## Comparison of mean nearest-neighbour distance and band gap across films with (110) faces that contain selenium

The table below lists the mean nearest-neighbour distance and band gap of 17 films with (110) faces that contain selenium, as calculated with PBE in GPAW.

| crystal | crystal structure | film | mean nearest-neighbour distance (Å) | band gap (eV) |
|---|---|---|---|---|
| ZnSe(110) | zinc blende | 16.2 Å | 2.450 | 1.54 |
| ZnSe2(110) | Pa-3 | 9.0 Å | 2.449 | 0.86 |
| CdSe(110) | zinc blende | 4.4 Å | 2.594 | 1.86 |
| NaLiSe(110) | – | 10 Å, Li at the surface | 2.738 | 2.28 |
| GaCuSe2(110) | I-42d | 10.0 Å | 2.405 | 0.91 |
| NaAgSe(110) | – | 10 Å, Ag at the surface | 2.779 | 0.54 |
| GePbSe2(110) | P4/mmm | 9.0 Å | 2.848 | 0.51 |
| Cd2TeSe(110) | – | 9 Å, Te at the surface | 2.667 | 1.23 |
| SiSe2(110) | I-42d | 8.0 Å | 2.232 | 1.85 |
| Hg3TeSe2(110) | – | 7 Å, Se at the surface | 2.727 | 0.53 |
| MgSe(110) | rock salt | 11.7 Å | 2.628 | 1.20 |
| Cs2Ni3Se4(110) | Fmmm | 8.1 Å | 2.595 | 0.00 |
| CaSe(110) | rock salt | 6.3 Å | 2.929 | 1.18 |
| BaSe(110) | rock salt | 9.4 Å | 3.175 | 1.96 |
| InCuSe2(110) | I-42d | 8.3 Å | 2.444 | 0.61 |
| Cd2SeS(110) | – | 9 Å, S at the surface | 2.547 | 1.34 |
| Pb2SeS(110) | P4/mmm | 6.1 Å | 2.741 | 1.43 |

No clear relation between the mean nearest-neighbour distance and the band gap can be seen in this table. The largest mean nearest-neighbour distance in the table is found for BaSe(110), at 3.175 Å, and the smallest mean nearest-neighbour distance for SiSe2(110), at 2.232 Å.